This table holds calculated values of the substitution energy and maximum gap near the Fermi level for 11 point defects in crystals that contain aluminium. All calculations used PBE and were run in Quantum ESPRESSO.

| crystal | crystal structure | defect | substitution energy (eV) | max. gap near the Fermi level (eV) |
|---|---|---|---|---|
| GaAlN2 | Pmc2_1 | B-doped, cell of 32 atoms | 0.30 | 3.00 |
| AlInP2 | P-4m2 | Ga-doped, cell of 32 atoms | 0.46 | 1.44 |
| Al2GaIn2N5 | R3m | S-doped, cell of 30 atoms | 0.61 | 0.62 |
| AlAs | zinc blende | Be-doped, cell of 54 atoms | 1.32 | 1.46 |
| GaAlP2 | P-4m2 | Zn-doped, cell of 32 atoms | 1.38 | 1.58 |
| Al2GaInP4 | Pm | Hg-doped, cell of 32 atoms | 1.48 | 1.06 |
| AlCuS2 | I-42d | Cd-doped, cell of 32 atoms | 1.67 | 1.34 |
| AlGa2N3 | P3m1 | S-doped, cell of 24 atoms | 2.47 | 1.48 |
| Al4GaInN6 | P3m1 | Ge-doped, cell of 36 atoms | 3.90 | 0.85 |
| AlInCu2O4 | C2/m | Ge-doped, cell of 32 atoms | 4.51 | 0.37 |
| MgAlGaO4 | Imma | Bi-doped, cell of 28 atoms | 7.15 | 2.17 |

At the top of the range in maximum gap near the Fermi level sits B-doped GaAlN2 with 3.00 eV, and at the bottom Ge-doped AlInCu2O4 with 0.37 eV. No clear tendency links the substitution energy to the maximum gap near the Fermi level in this table. The 5 crystals that contain indium have a mean maximum gap near the Fermi level of 0.87 eV, the others one of 1.84 eV.

The defects are neutral, and their energies are for atoms exchanged with the pure elements.